Here are the mean nearest-neighbour distance, elastic constant C33 and shear modulus for 10 crystals of space group P3m1 that contain copper. All values were calculated with PET-OMat-S, using UPET.

\begin{tabular}{lrrr}
\hline
crystal & mean nearest-neighbour distance (Å) & C33 (GPa) & shear modulus (GPa) \\
\hline
TbYZr2Cu4Ru4 & 2.71 & 172.85 & 27.4 \\
Mn3CuAg2 & 2.65 & 167.71 & 36.1 \\
In3CoCu & 2.65 & 176.84 & 38.4 \\
In2Cu2Au & 2.63 & 172.29 & 24.1 \\
TiAl3Cu & 2.59 & 170.98 & 46.2 \\
Co5CuPt2 & 2.52 & 315.39 & 85.0 \\
CoNi2Cu2Pt & 2.50 & 305.52 & 77.7 \\
Ga3CoCu & 2.44 & 247.27 & 59.0 \\
Al3CoCu & 2.43 & 259.86 & 76.5 \\
Al6CoNiCu2 & 2.43 & 268.36 & 77.0 \\
\hline
\end{tabular}

- As a rule, a higher elastic constant C33 goes with a higher shear modulus in this table, with some exceptions.
- This does not hold for TbYZr2Cu4Ru4 and TiAl3Cu. Although TbYZr2Cu4Ru4 has a higher elastic constant C33, 172.85 GPa against 170.98 GPa, its shear modulus of 27.4 GPa is lower than the 46.2 GPa of TiAl3Cu.
- The same happens with In2Cu2Au and Mn3CuAg2. Although In2Cu2Au has a higher elastic constant C33 than Mn3CuAg2 (172.29 GPa versus 167.71 GPa), it has a shear modulus of 24.1 GPa, which is lower than the 36.1 GPa found for Mn3CuAg2.